# Crystals of two elements, calculated Poisson's ratio, transverse speed of sound and longitudinal speed of sound

For 15 crystals of two elements, the table gives the Poisson's ratio, transverse speed of sound and longitudinal speed of sound, as calculated with PBE+rVV10L in VASP.

| crystal | structure | Poisson's ratio | transverse speed of sound (km/s) | longitudinal speed of sound (km/s) |
|---|---|---|---|---|
| AlN | rock salt | 0.1657 | 7.4 | 11.614 |
| ScN | rock salt | 0.1898 | 6.1 | 9.872 |
| TiN | rock salt | 0.2285 | 5.9 | 10.023 |
| GaP | zinc blende | 0.2351 | 3.6 | 6.034 |
| GaAs | zinc blende | 0.2384 | 2.8 | 4.793 |
| GaSb | zinc blende | 0.2525 | 2.3 | 3.970 |
| InN | rock salt | 0.2554 | 3.4 | 5.966 |
| GaN | zinc blende | 0.2554 | 4.2 | 7.242 |
| InSb | zinc blende | 0.2898 | 1.9 | 3.442 |
| InAs | zinc blende | 0.2917 | 2.1 | 3.943 |
| SnSb | rock salt | 0.2946 | 2.0 | 3.637 |
| InAs | rock salt | 0.3227 | 2.0 | 3.866 |
| CdTe | wurtzite | 0.3558 | 1.5 | 3.101 |
| CdSe | wurtzite | 0.3708 | 1.6 | 3.489 |
| CdS | wurtzite | 0.3717 | 1.9 | 4.098 |

AlN has the highest longitudinal speed of sound in the table, 11.614 km/s, and CdTe the lowest, 3.101 km/s. Transverse speed of sound and longitudinal speed of sound mostly rise together: a higher transverse speed of sound usually means a higher longitudinal speed of sound. An exception: the transverse speed of sound of InAs (zinc blende) is higher than that of CdS (2.1 km/s against 1.9 km/s), but its longitudinal speed of sound is lower (3.943 km/s against 4.098 km/s). In the series CdS 4.098 km/s, CdSe 3.489 km/s, CdTe 3.101 km/s, one element moves down its group, and the longitudinal speed of sound falls at each step.